In a series of MACE 0.3.16 calculations with MACE-MPA-0, the elastic constant C11 and elastic constant C12 were determined for 8 crystals of space group P-43m, and the table summarizes the outcome.

```
crystal,C11 (GPa),C12 (GPa)
GeSn4C3,134.7,85
Ga3In5Ni4,120.5,55
Al4SbAs3,94.4,58
Ga4SbAs3,73.8,44
Ge5Sn3,72.4,43
Au4SO,70.0,66
In4SbAs3,61.4,41
GaIn3Sb4,57.9,36
```

The calculated elastic constant C12 reaches its largest value for GeSn4C3, namely 85 GPa, and its smallest for GaIn3Sb4, namely 36 GPa. The elastic constant C11 and the elastic constant C12 broadly rise together: crystals whose elastic constant C11 is higher usually also have a higher elastic constant C12. Not all crystals follow the trend, as Ga3In5Ni4 and Au4SO show. The elastic constant C11 is higher for Ga3In5Ni4 (120.5 GPa versus 70.0 GPa), but the elastic constant C12 of Ga3In5Ni4, 55 GPa, is lower than that of Au4SO, 66 GPa. Averaged over the 4 crystals that contain antimony, the elastic constant C12 comes to 45 GPa, compared with 62 GPa for the others.